**Data set of crystals that contain tin: density and mean nearest-neighbour distance**

Here you will find 9 crystals that contain tin, each with its density and mean nearest-neighbour distance. None of these values are measured. They come from RPBE calculations run in VASP.

```
crystal     structure  density (g/cm³)  mean nearest-neighbour distance (Å)
Si5SnC2            Cm            3.473                                2.063
Ni3SnPbS2        R-3m            7.300                                2.387
SnBi        rock salt            8.191                                3.214
SiGe2Sn         P-4m2            4.573                                2.543
CuSn        CsCl type            7.649                                2.951
Pd3Sn      Cu3Au type           10.777                                2.879
CuPdSn2          Pnnm            8.234                                2.732
SnC            P6_3mc            6.441                                2.219
ZrHfSn2O6      P4/mmm            6.847                                2.258
```

Of the crystals listed, Pd3Sn has the highest density (10.777 g/cm³) and Si5SnC2 the lowest (3.473 g/cm³). Across the table, a larger mean nearest-neighbour distance tends to go with a higher density. SnBi and Pd3Sn are an example where the tendency fails: the mean nearest-neighbour distance of SnBi is larger (3.214 Å against 2.879 Å), and still its density, 8.191 g/cm³, is lower than the 10.777 g/cm³ found for Pd3Sn.